### Crystals that contain phosphorus and their calculated band gaps

For 14 crystals that contain phosphorus, the band gaps were calculated with G0W0@PBEsol, using VASP, and the results are collected in the table. The geometries come from a prior relaxation with PBE, a method other than the one used for the properties. No calculation enters the mean atomic mass, which follows from the composition given by each formula.

```
crystal            band gap (eV)  mean atomic mass (u)
AlBP2 (P3m1)               1.157                 24.93
Al2In2As3P (Fmm2)          1.251                 67.42
Al4P3N (P-43m)             1.352                 26.86
GaInP2 (P-4m2)             1.378                 61.62
GaInP2 (Cm)                1.447                 61.62
KZnP (P6_3/mmc)            1.450                 45.15
Li3P (P6_3/mmc)            1.473                 12.95
Ga4AsP3 (P-43m)            1.758                 55.84
Al2In2AsP3 (Fmm2)          1.804                 56.43
AlGa2As2P (Imm2)           1.893                 57.87
Al3GaP4 (P-43m)            2.191                 34.32
Al2GaInP4 (P-4m2)          2.207                 45.30
GaAlP2 (R3m)               2.269                 39.66
Al2GaP3 (Cmc2_1)           2.391                 36.10
```

Of all crystals in the table, Al2GaP3 has the largest band gap, at 2.391 eV, and AlBP2 the smallest, at 1.157 eV. The mean atomic mass and the band gap show no clear relation in this table.

Averaged over the 8 crystals that contain gallium, the band gap is 1.942 eV, and over the remaining ones it is 1.415 eV. Close agreement in mean atomic mass between KZnP and Al2GaInP4, at 45.15 u and 45.30 u, is not matched in band gap, which comes to 1.450 eV and 2.207 eV respectively.